## Comparing lattice parameter b and lattice parameter a across crystals of space group Cmm2 that contain selenium

The table gives calculated values for 10 crystals of space group Cmm2 that contain selenium. It shows the lattice parameter b and lattice parameter a. We used PBEsol in GPAW 26.7.0 for all of them.

| crystal | b (Å) | a (Å) |
|---|---|---|
| Zn2Cd3Hg3Se8 | 8.4705 | 8.4693 |
| Ti2VWSe8 | 8.6752 | 8.6075 |
| Cu3AsSe2S2 | 7.6550 | 7.5564 |
| ZnCd3Te2Se2 | 8.7609 | 8.6997 |
| TaAu3Te2Se2 | 8.8574 | 8.4455 |
| Mg3CdSe2S2 | 8.2500 | 8.2414 |
| Mg3ZnSe2S2 | 8.1140 | 8.0681 |
| Mg3HgSe2S2 | 8.2761 | 8.2608 |
| SiGeSn2Se8 | 8.7999 | 8.7428 |
| Zn3CdTe2Se2 | 8.4538 | 8.4122 |

In the table, the lattice parameter a ranges from 7.5564 Å for Cu3AsSe2S2 to 8.7428 Å for SiGeSn2Se8. So SiGeSn2Se8 has the largest lattice parameter a and Cu3AsSe2S2 the smallest lattice parameter a. There is a trend in the table. Crystals with a larger lattice parameter b tend to have a larger lattice parameter a. Compare TaAu3Te2Se2 with Ti2VWSe8. The lattice parameter b is larger for TaAu3Te2Se2 (8.8574 Å) than for Ti2VWSe8 (8.6752 Å). But the lattice parameter a of TaAu3Te2Se2 (8.4455 Å) is smaller than that of Ti2VWSe8 (8.6075 Å).